Set: 8 crystals that contain tantalum. Quantities: density of states near the Fermi level and mean nearest-neighbour distance. Source: PBE calculations in the unnamed plane-wave code. Mean atomic mass is a property of the formula, not an output of the calculations.

| crystal | structure | mean atomic mass (u) | DOS within 0.2 eV of the Fermi level (states/eV per atom) | mean nearest-neighbour distance (Å) |
|---|---|---|---|---|
| TaWN2 | Imm2 | 98.2 | 0.37 | 2.214 |
| HfTi2TaSi4 | Pmmm | 70.9 | 0.58 | 2.626 |
| TaNbN2 | P-3m1 | 75.5 | 0.27 | 2.234 |
| Ta6FeNi | Pm-3 | 150.0 | 0.72 | 2.607 |
| SrTaNb2C6 | Cm | 52.6 | 0.39 | 1.731 |
| TaC | WC type | 96.5 | 0.83 | 2.275 |
| TiTaO4 | Cmmm | 48.8 | 0.52 | 2.016 |
| TaWTe8 | P422 | 138.6 | 0.38 | 2.854 |

Of all entries, TaC shows the highest density of states near the Fermi level, 0.83 states/eV per atom. At the other end is TaNbN2, with 0.27 states/eV per atom. No clear trend links the density of states near the Fermi level to the mean nearest-neighbour distance here.